Computed volume per atom and density, crystals that contain niobium

The table lists the volume per atom and density of 13 crystals that contain niobium, calculated with r2SCAN in VASP. The mean atomic masses were not computed but derived from the formulas.

```
crystal            volume per atom (Å³)  density (g/cm³)  mean atomic mass (u)
Nb3Te5Se (Cm)                    25.546              7.2                   111
TaNb6 (I4/mmm)                   17.995              9.7                   105
Nb3In (Fm-3m)                    18.978              8.6                    98
TiTa3Nb2C3 (Cm)                  13.784             10.9                    90
Hf4Nb2CN5 (P-3m1)                11.359             12.0                    82
Hf2NbSiC4 (P3m1)                 14.032              7.8                    66
TiTa2Nb3N6 (P3m1)                10.674             10.0                    64
LaNbS4 (C2/c)                    23.575              4.2                    60
ZrNb5CN5 (P3m1)                  10.973              8.0                    53
ZrNbC2 (P4/mmm)                  12.091              7.1                    52
NbVN2 (Imm2)                      9.770              7.3                    43
Li3NbO4 (I-43m)                   9.213              4.0                    22
Li3NbO4 (I-42m)                  11.292              3.3                    22
```

Nb3Te5Se and Li3NbO4 (I-43m) mark the two ends of the range in volume per atom, with 25.546 Å³ and 9.213 Å³. Mean atomic mass and volume per atom mostly change together, with higher mean atomic masses going along with larger volumes per atom. TiTa3Nb2C3 and LaNbS4 go against this. TiTa3Nb2C3 has the higher mean atomic mass (90 u against 60 u), yet its volume per atom, 13.784 Å³, is smaller than that of LaNbS4, 23.575 Å³. A mean volume per atom of 10.694 Å³ holds for the 4 crystals that contain nitrogen. The rest average 16.278 Å³.